Table of formation energy, Debye temperature and Poisson's ratio for crystals of space group P-4m2 that contain carbon

Calculations with PET-OMat-S in UPET 0.3.1 gave the formation energy, Debye temperature and Poisson's ratio shown below for 9 crystals of space group P-4m2 that contain carbon.

```
crystal      formation energy (eV/atom)  elastic Debye temperature (K)  Poisson's ratio
Sc2Fe3Ru3C2                      -0.228                         508.94            0.252
Si4GeC3                           0.063                         671.18            0.274
Fe3Co3Pb2C2                       0.259                         351.91            0.280
GeSn4C3                           0.715                         322.80            0.284
Si2GeC                            0.285                         493.80            0.302
TiSi3C4                          -0.152                         749.32            0.305
TaSiC2                            0.150                         391.49            0.363
TiSiC2                           -0.045                         554.22            0.369
NbSiC2                            0.204                         436.35            0.390
```

- The formation energy ranges from -0.228 eV/atom for Sc2Fe3Ru3C2 to 0.715 eV/atom for GeSn4C3.
- Most crystals with a higher Debye temperature show a lower formation energy.
- Compare Si4GeC3 and Sc2Fe3Ru3C2. The Debye temperature is 671.18 K for Si4GeC3 and 508.94 K for Sc2Fe3Ru3C2, and the formation energy is 0.063 eV/atom for Si4GeC3 and -0.228 eV/atom for Sc2Fe3Ru3C2. The crystal with the higher Debye temperature thus has the higher formation energy, against the tendency.
- Mean formation energy: 0.354 eV/atom for the 3 crystals that contain germanium, 0.031 eV/atom for the rest.